### Computed mean nearest-neighbour distance and density for crystals of space group I-42m that contain arsenic

Below are calculated values for 12 crystals of space group I-42m that contain arsenic. The table gives the mean nearest-neighbour distance and density, computed with r2SCAN in VASP. The mean atomic mass comes from the formula, not from the calculations.

```
crystal     mean nearest-neighbour distance (Å)  mean atomic mass (u)  density (g/cm³)
In2CdGeAs4                               2.5228                 89.30             5.51
BeCdSn2As4                               2.4069                 82.32             5.46
CuAg2AsS4                                2.3124                 60.31             4.79
BeCdPb2As4                               2.4334                104.44             6.55
MgIn2SnAs4                               2.6216                 84.04             4.98
In2CdSiAs4                               2.4726                 83.73             5.31
ZnBePb2As4                               2.4178                 98.56             6.53
Ag3AsS4                                  2.3311                 65.85             4.82
Cd2GeSnAs4                               2.5320                 89.48             5.53
Zn2GeSnAs4                               2.4701                 77.72             5.41
MgZnSn2As4                               2.5198                 78.35             4.94
In4AsPN2                                 2.3189                 74.15             5.92
```

Crystals with a higher mean atomic mass mostly have a higher density as well. Compare MgIn2SnAs4 with In4AsPN2. The mean atomic mass is 84.04 u for MgIn2SnAs4 and 74.15 u for In4AsPN2. The density is 4.98 g/cm³ for MgIn2SnAs4 and 5.92 g/cm³ for In4AsPN2, so it is lower for the crystal with the higher mean atomic mass. The lower density of MgIn2SnAs4 comes from the room its atoms take up. Its volume per atom is 28.0 Å³, against 20.8 Å³ for In4AsPN2. This outweighs the higher atomic mass of MgIn2SnAs4. The highest density belongs to BeCdPb2As4, at 6.55 g/cm³. The lowest belongs to CuAg2AsS4, at 4.79 g/cm³. The 3 crystals that contain beryllium have a mean density of 6.18 g/cm³. The others have a mean of 5.25 g/cm³.